This table gives band gap and effective hole mass for 10 crystals that contain tellurium. The values are not measured. They were calculated with PBE, using CP2K 2026.2. The crystal structures were relaxed beforehand with a different method, PBEsol. The column with the mean atomic mass was not calculated. It is obtained from the formula of each crystal.

```
crystal               band gap (eV)  hole mass (mₑ)  mean atomic mass (u)
GaTlTeSe (P4/mbm)             0.423           0.436                   120
MgZnCd4Te4Se2 (P3m1)          0.564           0.217                   101
MgCd2Te2Se (P3m1)             0.638           0.252                    97
MgZn5Te6 (R3)                 1.308           0.239                    93
Sn3TeSe3S2 (R3)               0.365           0.608                    87
Y4TeSeO4 (Cmmm)               1.607           0.478                    63
Cd3Te3O10 (P2_1)              2.167           2.810                    55
Sr2Li2TeC (Pmn2_1)            0.708           0.431                    55
K2TeO3 (P-3)                  3.447           2.070                    42
MgTeH2O5 (C2/c)               2.654           2.705                    26
```

The effective hole mass and the mean atomic mass tend to move in opposite directions: a larger effective hole mass usually goes with a lower mean atomic mass. GaTlTeSe and MgZn5Te6 do not follow this tendency. GaTlTeSe has the larger effective hole mass (0.436 mₑ against 0.239 mₑ), but its mean atomic mass is higher (120 u against 93 u). A further exception is Sn3TeSe3S2 compared with Sr2Li2TeC. The effective hole mass of Sn3TeSe3S2 is larger (0.608 mₑ versus 0.431 mₑ), while its mean atomic mass is higher (87 u versus 55 u). The largest effective hole mass in the table belongs to Cd3Te3O10 (2.810 mₑ), and the smallest to MgZnCd4Te4Se2 (0.217 mₑ).

Band gaps calculated with PBE are usually smaller than measured ones.